Listed below are the calculated ionisation energy and minimum direct gap of 15 films that contain cadmium. The calculations were done with r2SCAN in VASP.

| crystal | crystal structure | film | ionisation energy (eV) | minimum direct gap (eV) |
|---|---|---|---|---|
| CdF2(111) | fluorite | 6.2 Å | 8.6 | 4.241 |
| CdCl2(001) | Pnnm | 7.8 Å | 8.1 | 3.483 |
| CdSnO3(11-20) | R-3 | 5.5 Å | 6.9 | 1.843 |
| Zn2Cd2HgS5(11-20) | R3m | 6.0 Å | 6.2 | 2.255 |
| ZnCdSe2(11-20) | P3m1 | 8.3 Å | 6.1 | 2.211 |
| CdHgS2(11-20) | R3m | 6.2 Å | 5.9 | 1.615 |
| Cd5Te4S(11-20) | R3m | 4.5 Å | 5.7 | 2.390 |
| CdO(110) | zinc blende | 5.4 Å | 5.7 | 1.024 |
| Zn2CdHg3Te6(010) | Cm | 6.7 Å | 5.6 | 1.911 |
| Cd2Hg3Te3Se2(010) | Cm | 4.6 Å | 5.5 | 1.784 |
| MgCdHgTe3(010) | Imm2 | 6.9 Å | 5.4 | 1.654 |
| Zn2CdHg2Te5(010) | Imm2 | 4.5 Å | 5.3 | 1.784 |
| CdPb2S3(100) | Immm | 8.0 Å | 4.8 | 2.062 |
| CdSiBi2(110) | I-42d | 4.6 Å | 4.7 | 0.563 |
| CdSb2(100) | Pna2_1 | 17.0 Å | 4.6 | 1.196 |

The ionisation energy is highest for CdF2(111) (8.6 eV) and lowest for CdSb2(100) (4.6 eV). In most cases, a higher ionisation energy goes together with a larger minimum direct gap.

A comparison of CdHgS2(11-20) with CdPb2S3(100) runs against this tendency: CdHgS2(11-20) has a higher ionisation energy (5.9 eV against 4.8 eV), and yet its minimum direct gap, 1.615 eV, is smaller than the 2.062 eV of CdPb2S3(100). CdSnO3(11-20) and Cd5Te4S(11-20) are likewise an exception, since CdSnO3(11-20) has the higher ionisation energy, 6.9 eV compared with 5.7 eV, but a minimum direct gap that is smaller: 1.843 eV compared with 2.390 eV.